For 10 carbon-doped crystals that contain nitrogen we calculated the maximum atomic spin moment, change in volume per atom, distance to the site's neighbours and gap between filled and empty levels with r2SCAN, using VASP, and collected the results in the table below.

```
crystal    crystal structure                     defect  max. spin moment of an atom (μB)  change in volume (%)  mean distance to neighbours (Å)  gap between filled and empty levels (eV)
ZrBN2Cl                I-4m2  C-doped, cell of 25 atoms                              0.34                   1.4                             1.45                                       1.4
Si3N4                   P31c  C-doped, cell of 28 atoms                              0.39                   1.1                             1.81                                       1.8
Si5GeN8                   Cc  C-doped, cell of 28 atoms                              0.39                   1.4                             1.82                                       1.4
SiGe5N8                   Pm  C-doped, cell of 28 atoms                              0.41                   1.3                             1.88                                       1.3
AlN              zinc blende  C-doped, cell of 54 atoms                              0.30                   0.7                             1.95                                       0.0
GaAlN2                    Cm  C-doped, cell of 24 atoms                              0.33                   1.5                             1.97                                       0.3
AlIn3N4                   Pm  C-doped, cell of 32 atoms                              0.29                   0.8                             2.13                                       0.2
ScIn5N6                   R3  C-doped, cell of 24 atoms                              0.36                   0.9                             2.20                                       0.4
YScAlInN4                 Cm  C-doped, cell of 32 atoms                              0.30                   1.4                             2.34                                       0.6
YSc2N3                I4/mmm  C-doped, cell of 30 atoms                              0.31                   0.8                             2.36                                       0.0
```

Across the table, a larger maximum atomic spin moment tends to go with a larger gap between filled and empty levels. Compare C-doped GaAlN2 with C-doped YScAlInN4. Although C-doped GaAlN2 has the larger maximum atomic spin moment (0.33 μB, against 0.30 μB), its gap between filled and empty levels of 0.3 eV is smaller than the 0.6 eV of C-doped YScAlInN4. Averaging the maximum atomic spin moment over the 3 crystals that contain silicon gives 0.40 μB. The same average over the other crystals gives 0.32 μB.